# Density, minimum direct gap and volume per atom computed for a set of crystals of three elements

Computed values of the density, minimum direct gap and volume per atom are given for 7 crystals of three elements. We used optB88-vdW within VASP 6.6.1. The calculations do not produce the mean atomic mass. We obtain it from the formula of each crystal.

```
crystal          structure  density (g/cm³)  minimum direct gap (eV)  mean atomic mass (u)  volume per atom (Å³)
CaZrO3    cubic perovskite             4.25                     3.69                  35.9                14.026
ZrSeS                 P3m1             4.60                     1.22                  67.4                24.314
SnPBr                 P3m1             4.66                     1.00                  76.5                27.280
AlIn2N3             P6_3mc             5.85                     0.41                  49.8                14.117
GeBi2Te4              R-3m             7.11                     0.59                 143.0                33.390
Sn2Bi2O7             Fd-3m             8.29                     2.95                  69.8                13.971
Hf3SnO8              P-43m             9.71                     3.88                  65.2                11.145
```

Crystals with a larger minimum direct gap tend to have a smaller volume per atom. The trend is not strict. SnPBr and AlIn2N3 form an exception. SnPBr leads in minimum direct gap, with 1.00 eV against 0.41 eV. Its volume per atom is larger nonetheless, with 27.280 Å³ against 14.117 Å³. Among these crystals, the volume per atom is largest for GeBi2Te4 (33.390 Å³). It is smallest for Hf3SnO8 (11.145 Å³). For the 3 crystals that contain oxygen, the volume per atom averages 13.047 Å³. For the others, it averages 24.775 Å³.